Below are the mean nearest-neighbour distance, transverse speed of sound and shear modulus of 10 crystals that contain yttrium. The calculations used SevenNet-0 as implemented in SevenNet 0.13.0.

| crystal | structure | mean nearest-neighbour distance (Å) | transverse speed of sound (km/s) | shear modulus (GPa) |
|---|---|---|---|---|
| NaYF4 | R-3m | 2.281 | 2.8 | 28.5 |
| YNbPt2 | Amm2 | 2.766 | 1.6 | 31.1 |
| LuY2Bi3O9 | P31m | 2.308 | 1.9 | 31.5 |
| Y2Al8Co | P4/mmm | 2.743 | 2.9 | 32.5 |
| Y2ScBiO6 | R3 | 2.195 | 2.8 | 47.7 |
| YFeNi3Pt | P-6m2 | 2.541 | 2.3 | 51.3 |
| Ca2YRuO6 | C2/m | 2.084 | 3.4 | 51.9 |
| YTaSiGeO8 | I-4m2 | 1.788 | 3.4 | 68.1 |
| YSc6GaN8 | P-1 | 2.227 | 4.5 | 96.5 |
| YScN2 | P4/nmm | 2.267 | 4.5 | 100.9 |

The mean transverse speed of sound is 3.9 km/s among the 3 crystals that contain scandium and 2.6 km/s among the rest. There is a tendency for the transverse speed of sound to be higher when the shear modulus is higher. LuY2Bi3O9 and NaYF4 go against this tendency. LuY2Bi3O9 has the higher shear modulus (31.5 GPa against 28.5 GPa), yet its transverse speed of sound is lower: 1.9 km/s against 2.8 km/s.